**Overview of band gap and electron affinity in films with (10-10) faces**

All 8 films with (10-10) faces in the table were calculated in GPAW with rSCAN, and the band gap and electron affinity given are the resulting values. Before these calculations, all structures had been relaxed using PBEsol.

```
crystal           crystal structure                    film  band gap (eV)  electron affinity (eV)
Ge(10-10)                  P6_3/mmc         6.9 Å, H-capped          1.167                     3.5
AlP(10-10)                 wurtzite                  16.7 Å          2.132                     3.9
GaP(10-10)                        –  10 Å, P at the surface          1.668                     3.9
GaAs(10-10)                wurtzite                   6.9 Å          1.388                     3.9
Sc2GaInO6(10-10)              P-3m1                   5.8 Å          1.824                     4.4
GaInCu2O4(10-10)              P-3m1                  13.6 Å          0.605                     4.5
BP(10-10)                  wurtzite                  13.8 Å          0.627                     4.5
LiGaS2(10-10)                 P-3m1                  18.3 Å          1.703                     5.0
```

Across these crystals, the band gap and the electron affinity do not appear to be related in any obvious way. The electron affinity is largest for LiGaS2(10-10) and smallest for Ge(10-10), at 5.0 eV and 3.5 eV respectively.